Computed formation energy, maximum atomic spin moment and band gap in crystals of space group R3

This table summarizes calculated values of formation energy, maximum atomic spin moment and band gap for 6 crystals of space group R3. Each value comes from r2SCAN, as implemented in GPAW.

```
crystal    formation energy (eV/atom)  max. spin moment of an atom (μB)  band gap (eV)
TiRu2BiO6                     -1.5359                              0.54            0.0
V2IrRuO6                      -1.6984                              1.66            0.0
Fe3SO6                        -1.1713                              3.79            0.0
TiV2RuO6                      -2.3867                              1.82            0.2
TiCo2SnO6                     -1.9573                              2.62            1.1
SrHfFe2O6                     -2.5680                              3.96            1.8
```

On the whole, the formation energy is lower where the band gap is larger, although the trend is not strict. Among the departures from this tendency is TiCo2SnO6. Its band gap of 1.1 eV exceeds the 0.2 eV of TiV2RuO6, whereas its formation energy (-1.9573 eV/atom) is higher than the -2.3867 eV/atom found for TiV2RuO6. The 3 crystals that contain ruthenium have a mean band gap of 0.1 eV, compared with 1.0 eV for the rest.